For this report, 15 point defects in crystals that contain scandium were studied. Their maximum shift of a host atom, density of states near the Fermi level and defect formation energy, as calculated with r2SCAN in VASP 6.6.1, are shown in the table.

```
crystal    crystal structure                                      defect  max. shift of a host atom (Å)  DOS within 0.4 eV of the Fermi level (states/eV per atom)  defect formation energy (eV)
ScBe5                 P6/mmm            N interstitial, cell of 37 atoms                          0.187                                                       0.22                         -0.34
ScNi2            cubic Laves                Sc vacancy, cell of 23 atoms                          0.485                                                       0.84                          0.36
ScAs               rock salt           Li interstitial, cell of 33 atoms                          0.199                                                       0.14                          0.58
ScTi2Pt9              P4/mmm            H interstitial, cell of 25 atoms                          0.061                                                       0.32                          0.76
Sc4Ir7Si6              Im-3m         Sc-on-Si antisite, cell of 34 atoms                          0.376                                                       0.41                          1.24
ScAl2            cubic Laves                Al vacancy, cell of 23 atoms                          0.095                                                       0.64                          1.28
Sc5Si3              P6_3/mcm  Sc vacancy (8-fold site), cell of 31 atoms                          0.162                                                       0.56                          1.35
Sc2CO                   R-3m                 C vacancy, cell of 27 atoms                          0.097                                                       0.18                          1.57
ScZn               CsCl type         Zn-on-Sc antisite, cell of 32 atoms                          0.068                                                       0.71                          1.74
Sc2BC2                I4/mmm                 C vacancy, cell of 24 atoms                          0.230                                                       0.38                          2.20
ScAuGe                P6_3mc                Sc vacancy, cell of 35 atoms                          0.157                                                       0.22                          2.56
ScZr2InN4                R3m  Zr vacancy (site 2 of 2), cell of 31 atoms                          0.122                                                       0.12                          3.18
ScAl2P3                P-6m2                Al vacancy, cell of 23 atoms                          0.192                                                       0.45                          3.48
ScTe                P6_3/mmc           Sc interstitial, cell of 33 atoms                          0.298                                                       0.71                          5.11
Sc3ZrN4                Pm-3m                Zr vacancy, cell of 31 atoms                          0.134                                                       0.02                          5.42
```

No clear tendency links the density of states near the Fermi level to the defect formation energy in these results. The highest defect formation energy is found for the Zr vacancy in Sc3ZrN4 and the lowest for the N interstitial in ScBe5, with values of 5.42 eV and -0.34 eV. The defect energies are for neutral defects, with atoms exchanged with the pure elements.